This table records the shear modulus, formation energy and elastic constant C11 calculated for 12 crystals that contain tantalum. UPET 0.3.1 was used with PET-OMat-S throughout.

| crystal | structure | shear modulus (GPa) | formation energy (eV/atom) | C11 (GPa) |
|---|---|---|---|---|
| Ta8Si7C | Fm-3m | 49.1 | -0.0832 | 312 |
| TaAlCu2 | P4/mmm | 64.4 | -0.1153 | 204 |
| TiTaCu2 | P4/mmm | 39.9 | 0.0545 | 181 |
| Ti2Ta | cubic Laves | 12.8 | 0.1924 | 149 |
| ScTaC2 | P6_3/mmc | 120.8 | -0.5669 | 404 |
| Ta2SiC | R-3m | 31.8 | -0.3917 | 255 |
| TaNbCN | R-3m | 137.2 | -0.8145 | 483 |
| Ta2Re3 | R-3m | 129.9 | -0.1920 | 455 |
| TaIrSn | half-Heusler | 68.6 | -0.5031 | 280 |
| TaMoN2 | P6_3/mmc | 240.8 | -0.8376 | 628 |
| TaSiC2 | P-6m2 | 42.4 | 0.2891 | 282 |
| TiTaCo6 | P-6m2 | 89.5 | -0.2492 | 342 |

- Where the formation energy was higher, the shear modulus was usually lower.
- The tendency did not hold for Ta8Si7C and Ta2SiC. Ta8Si7C had a formation energy of -0.0832 eV/atom and a shear modulus of 49.1 GPa, while Ta2SiC had -0.3917 eV/atom and 31.8 GPa, so the higher formation energy came with the higher shear modulus.
- The 3 crystals that contain titanium had a mean formation energy of -0.0008 eV/atom, the others one of -0.3572 eV/atom.
- The formation energy ranged from -0.8376 eV/atom for TaMoN2 to 0.2891 eV/atom for TaSiC2.